We calculated the volume per atom and density of 18 crystals of two elements with PET-OMAD-S, using UPET, and collect the values below. The mean atomic mass is not a result of the calculations. It follows directly from the formula.

```
crystal	volume per atom (Å³)	density (g/cm³)	mean atomic mass (u)
CaTe (P6_3/mmc)	38.6	3.61	83.8
GePb3 (P-4m2)	36.4	7.92	173.6
AgI (wurtzite)	33.8	5.77	117.4
K2S (Pnma)	29.9	2.04	36.8
AlPb3 (Cu3Au type)	27.6	9.76	162.1
SiSn (Cc)	26.4	4.61	73.4
Ge3Sn (P-3m1)	25.6	5.45	84.1
AlSb (R-3m)	22.2	5.57	74.4
TaIn3 (P4/mmm)	21.3	10.26	131.4
Si3Ge2 (C2/m)	21.0	3.63	45.9
Au2Pb (cubic Laves)	20.9	15.91	200.4
Al3In (I4/mmm)	18.6	4.36	48.9
HfTa3 (Cmmm)	18.4	16.25	180.3
TaAs (WC type)	17.1	12.45	127.9
W5Mo (Cmmm)	15.6	17.95	169.2
RhIr (P4/nmm)	13.8	17.79	147.6
PdF4 (I4_1md)	12.8	4.74	36.5
Nb3N5 (Cmcm)	12.7	5.72	43.6
```

W5Mo reaches the highest density in the table (17.95 g/cm³), while K2S has the lowest (2.04 g/cm³). The table shows a tendency for the density to rise along with the mean atomic mass. CaTe and Nb3N5 go against this tendency. CaTe has the higher mean atomic mass (83.8 u against 43.6 u), yet its density, 3.61 g/cm³, is lower than that of Nb3N5, 5.72 g/cm³. Despite its heavier atoms, CaTe has a lower density than Nb3N5, because each atom in CaTe occupies 38.6 Å³ while each atom in Nb3N5 occupies 12.7 Å³. GePb3 and TaAs do not follow the tendency either. GePb3 reaches the higher mean atomic mass of the two (173.6 u against 127.9 u), yet its density (7.92 g/cm³) is lower than that of TaAs (12.45 g/cm³). GePb3 is less dense than TaAs although its atoms are heavier. The reason is that they take up more room: 36.4 Å³ per atom against 17.1 Å³. Averaged over the 3 crystals that contain tantalum, the density is 12.99 g/cm³. The remaining crystals average 7.66 g/cm³.